The table below collects the mean nearest-neighbour distance, formation energy, density of states near the Fermi level and density of 8 crystals that contain lead, all of them calculated with PBEsol in VASP.

| crystal | mean nearest-neighbour distance (Å) | formation energy (eV/atom) | DOS within 0.2 eV of the Fermi level (states/eV per atom) | density (g/cm³) |
|---|---|---|---|---|
| NiCu2PbS4 (I-4) | 2.252 | −0.28 | 0.68 | 5.66 |
| Zr3Cu4Pb2 (P-62m) | 2.579 | −0.13 | 0.44 | 9.73 |
| Co3PbN (Pm-3m) | 2.089 | 0.11 | 0.96 | 11.50 |
| Ge5Pb3 (Pmm2) | 2.597 | 0.25 | 0.20 | 7.02 |
| Si4Pb (R3m) | 2.404 | 0.27 | 0.15 | 4.56 |
| GePb (P-3m1) | 2.659 | 0.28 | 0.17 | 7.37 |
| SiPb3 (R3m) | 2.767 | 0.44 | 0.25 | 7.63 |
| HgRu4Pb (P-6m2) | 2.582 | 0.74 | 1.23 | 13.89 |

The formation energy and the mean nearest-neighbour distance tend to go together: where the formation energy is higher, the mean nearest-neighbour distance is mostly larger as well. Compare HgRu4Pb and GePb. Although the formation energy of HgRu4Pb is higher (0.74 eV/atom against 0.28 eV/atom), its mean nearest-neighbour distance (2.582 Å) is smaller than the 2.659 Å of GePb. The mean nearest-neighbour distances range from 2.089 Å for Co3PbN up to 2.767 Å for SiPb3.